This page collects the formation energy and elastic constant C12 of 19 crystals of space group P-6m2, as calculated with PET-MAD-S 1.6 in UPET.

| crystal | formation energy (eV/atom) | C12 (GPa) |
|---|---|---|
| RuMoGe | -0.08 | 205.7 |
| Sc2AgGeN4 | -0.69 | 154.1 |
| Nb4AlSiN2 | -0.81 | 124.1 |
| ZrHf2NbN4 | -1.80 | 117.2 |
| TaNb6P7 | -1.10 | 96.7 |
| Ta2Nb3P5 | -1.08 | 93.4 |
| ZrHfN2 | -1.95 | 87.1 |
| La2BrNF2 | -3.07 | 83.2 |
| Mg2MoN2F | -1.40 | 78.9 |
| La2SnS2N2 | -1.01 | 69.1 |
| ScZn2Te3F | -1.18 | 65.4 |
| LiScSeS | -1.76 | 63.4 |
| In3Cd2Ag3 | 0.00 | 54.1 |
| Lu2AlAs3 | -1.03 | 43.7 |
| Y2AlAs3 | -1.08 | 42.0 |
| Na2IN | -0.73 | 32.3 |
| Mg2MoAs2F | -1.02 | 31.9 |
| K4PCl | -0.92 | 26.0 |
| Na8Li3InPb4 | -0.22 | 21.0 |

In this set, Na8Li3InPb4 has the lowest elastic constant C12, at 21.0 GPa, and RuMoGe the highest elastic constant C12, at 205.7 GPa. Set against each other, the formation energy and the elastic constant C12 of these crystals show no clear connection. Taking only the 3 crystals that contain arsenic, the mean elastic constant C12 is 39.2 GPa. For the others it is 85.7 GPa.